**On the densities of states near the Fermi level of crystals that contain antimony**

Calculations with SCAN in VASP 6.6.1 provide the densities of states near the Fermi level of the 10 crystals that contain antimony gathered in the table below. The crystal structures used here had been relaxed beforehand with PBEsol. The mean atomic mass in the table is not a result of the calculations but follows directly from the chemical formula.

| crystal | structure | DOS within 0.2 eV of the Fermi level (states/eV per atom) | mean atomic mass (u) |
|---|---|---|---|
| In3Au2Sb | R3m | 0.33 | 143.36 |
| Hf4Sb4C | I4/mmm | 0.80 | 134.78 |
| Cr2Pt2SnSb | R3m | 0.81 | 122.44 |
| InSb | C2/m | 0.49 | 118.29 |
| La2NiCuSb4 | P-4m2 | 0.39 | 110.89 |
| CaGaAgSb2 | P3m1 | 0.28 | 92.24 |
| MgSiSb2 | R-3m | 0.48 | 73.98 |
| SbO2 | rutile | 0.30 | 51.25 |
| Sr2VSbO6 | P4/mmm | 0.23 | 44.39 |
| B5Sb2N3 | R3m | 0.16 | 33.96 |

Among these crystals the density of states near the Fermi level is highest for Cr2Pt2SnSb, at 0.81 states/eV per atom, and lowest for B5Sb2N3, at 0.16 states/eV per atom. The density of states near the Fermi level broadly follows the mean atomic mass, so that crystals whose mean atomic mass is higher tend to have a density of states near the Fermi level that is higher too. A departure from this tendency is seen for In3Au2Sb and InSb. Of the two, In3Au2Sb has the higher mean atomic mass, 143.36 u compared with 118.29 u, whereas its density of states near the Fermi level, 0.33 states/eV per atom, is lower than the 0.49 states/eV per atom of InSb.